The table below lists the Young's modulus and longitudinal speed of sound of 8 crystals that contain germanium. All values were calculated with PBE in the unnamed code.

```
crystal,structure,Young's modulus (GPa),longitudinal speed of sound (km/s)
SiGe,P-6m2,131.96,6.215
Ge5C3,P-43m,223.33,6.630
Si3Ge4Sn,P-43m,112.69,5.418
Ge3PbTeSe3,Cm,35.25,2.863
Zn2Ge2AsP3,C2,112.84,5.497
Hf2GeO6,C2,24.95,2.339
ZnCdGe2O6,R3,111.10,4.988
Ge3Se2S,Immm,106.70,4.790
```

The highest Young's modulus in the table was found for Ge5C3 (223.33 GPa), the lowest for Hf2GeO6 (24.95 GPa). In this table, the Young's modulus and the longitudinal speed of sound placed the crystals in precisely the same order.